Using r2SCAN within the unnamed code, we calculated the surface energy, mean nearest-neighbour distance and work function of 7 films with (0001) faces. The results are collected in the table.

```
crystal        crystal structure    film  surface energy (J/m²)  mean nearest-neighbour distance (Å)  work function (eV)
Zr3C2(0001)                 R-3c  10.7 Å                   1.16                                2.261               4.438
Ga3Pt2(0001)               P-3m1  15.8 Å                   1.22                                2.549               4.502
Ti(0001)                  P6/mmm  12.1 Å                   2.03                                2.661               3.342
Mg2PtSn(0001)           P6_3/mmc  16.9 Å                   0.94                                2.715               2.613
Te(0001)                  P3_221   9.9 Å                   0.37                                2.773               4.730
MoPb2(0001)               P6_222   5.0 Å                   0.09                                2.779               3.787
Na3Bi(0001)             P6_3/mmc  14.0 Å                   0.37                                3.240               3.857
```

The highest surface energy in the table, 2.03 J/m², belongs to Ti(0001), and the lowest, 0.09 J/m², to MoPb2(0001). A larger mean nearest-neighbour distance is, for the most part, accompanied by a lower surface energy. A counterexample is given by Ti(0001) and Zr3C2(0001). With a mean nearest-neighbour distance of 2.661 Å, Ti(0001) exceeds Zr3C2(0001) (2.261 Å) in this respect, but its surface energy, 2.03 J/m², is higher than the 1.16 J/m² found for Zr3C2(0001).